Computed work function and density of states near the Fermi level of films with (100) faces that contain silicon

The table below lists the work function and density of states near the Fermi level of 15 films with (100) faces that contain silicon, all calculated with PBE in SIESTA. All calculations start from structures relaxed with PBEsol.

| crystal | crystal structure | film | work function (eV) | DOS within 0.2 eV of the Fermi level (states/eV per atom) |
|---|---|---|---|---|
| WMoSi4(100) | C2/m | 15.6 Å | 4.402 | 0.28 |
| NiSi(100) | Pnma | 10.2 Å | 4.667 | 0.43 |
| LaIrSi3(100) | I4mm | 8.5 Å | 3.851 | 0.46 |
| TiVSi3Ge(100) | C2 | 4.1 Å | 4.187 | 0.50 |
| VReSi4(100) | C2/m | 11.5 Å | 4.370 | 0.52 |
| CoNi2Si6(100) | I4/mmm | 5.7 Å | 4.787 | 0.52 |
| NdRh2Si2(100) | I4/mmm | 8.0 Å | 3.783 | 0.53 |
| TiNbSi2Ge2(100) | C2 | 6.4 Å | 4.085 | 0.56 |
| CoPdSiGe(100) | P2_1 | 4.7 Å | 4.583 | 0.56 |
| CoNiSi2(100) | P2_1 | 8.8 Å | 4.824 | 0.56 |
| TiSi2(100) | Fddd | 7.1 Å | 3.691 | 0.63 |
| Ti2Si3Ge(100) | C2 | 6.3 Å | 4.029 | 0.64 |
| TaSiAs(100) | P4/nmm | 5.2 Å | 4.461 | 0.78 |
| TiPtSi2(100) | Pmn2_1 | 5.3 Å | 4.266 | 0.90 |
| LuOs2Si2(100) | I4/mmm | 4.1 Å | 4.348 | 0.98 |

Of all entries, LuOs2Si2(100) shows the highest density of states near the Fermi level (0.98 states/eV per atom). At the other end stands WMoSi4(100), with 0.28 states/eV per atom. The work functions and densities of states near the Fermi level listed here do not follow each other in any evident way.